Calculated density of states near the Fermi level and surface energy of films with (11-20) faces

The table lists the density of states near the Fermi level and surface energy of 11 films with (11-20) faces, calculated with PBEsol in GPAW.

```
crystal         crystal structure    film  DOS within 0.2 eV of the Fermi level (states/eV per atom)  surface energy (J/m²)
ZnPtAs2(11-20)                R3m   8.0 Å                                                      0.329                  0.214
Ca2N(11-20)                  R-3m   3.6 Å                                                      0.399                  0.681
CdAu(11-20)                  R-3m   6.0 Å                                                      0.376                  0.855
LaHg2(11-20)               P6/mmm  12.5 Å                                                      0.881                  1.001
NiGe(11-20)                  R-3m   7.0 Å                                                      0.637                  1.028
LuScPCl(11-20)                R3m   7.6 Å                                                      0.563                  1.154
ZrHf(11-20)               WC type   4.8 Å                                                      1.272                  1.905
Nb2CS(11-20)             P6_3/mmc   8.2 Å                                                      0.536                  2.221
FeCo(11-20)               WC type   6.1 Å                                                      1.078                  2.651
TaRu(11-20)                  R-3m   4.4 Å                                                      1.145                  2.675
Nb2C(11-20)             CdI2 type   4.7 Å                                                      0.833                  3.259
```

ZrHf(11-20) had the highest density of states near the Fermi level, 1.272 states/eV per atom, and ZnPtAs2(11-20) the lowest, 0.329 states/eV per atom. As a tendency, crystals with a higher surface energy also showed a higher density of states near the Fermi level. This did not hold for Nb2CS(11-20) and LaHg2(11-20). Nb2CS(11-20) had a higher surface energy (2.221 J/m², against 1.001 J/m² for LaHg2(11-20)), and yet its density of states near the Fermi level was lower: 0.536 states/eV per atom against 0.881 states/eV per atom.